### Calculated volume per atom and maximum zone-centre phonon frequency without LO shift for crystals of space group I-42m

For 7 crystals of space group I-42m we computed the volume per atom and maximum zone-centre phonon frequency without LO shift with MACE-MPA-0 in MACE, and the results are collected in the table. The mean atomic mass is included for reference and is simply worked out from the formula of each crystal.

| crystal | volume per atom (Å³) | mean atomic mass (u) | max. phonon at Γ, no LO shift (cm⁻¹) |
|---|---|---|---|
| GaHgSe2 | 26.9 | 107 | 210 |
| MnAu2GeS4 | 21.6 | 81 | 294 |
| SrCaPb2S6 | 28.1 | 73 | 499 |
| ZnCu2GeSe4 | 22.6 | 73 | 243 |
| CrBi2O6 | 15.4 | 63 | 886 |
| SrZr2PbO6 | 14.5 | 57 | 758 |
| YScAl2O6 | 9.9 | 28 | 795 |

SrCaPb2S6 has the largest volume per atom in the table, at 28.1 Å³, and YScAl2O6 has the smallest volume per atom, at 9.9 Å³. Crystals with a higher mean atomic mass tend to have a larger volume per atom as well, though this is not a strict rule. An example that breaks the trend is MnAu2GeS4, which has a higher mean atomic mass than SrCaPb2S6 (81 u and 73 u) but a volume per atom that is smaller (21.6 Å³ and 28.1 Å³). Averaged over the 3 crystals that contain oxygen, the volume per atom is 13.3 Å³. For the remaining crystals the average is 24.8 Å³.

Calculations of this kind do not tell us whether all of these crystals can actually be made. Some of them exist only on paper.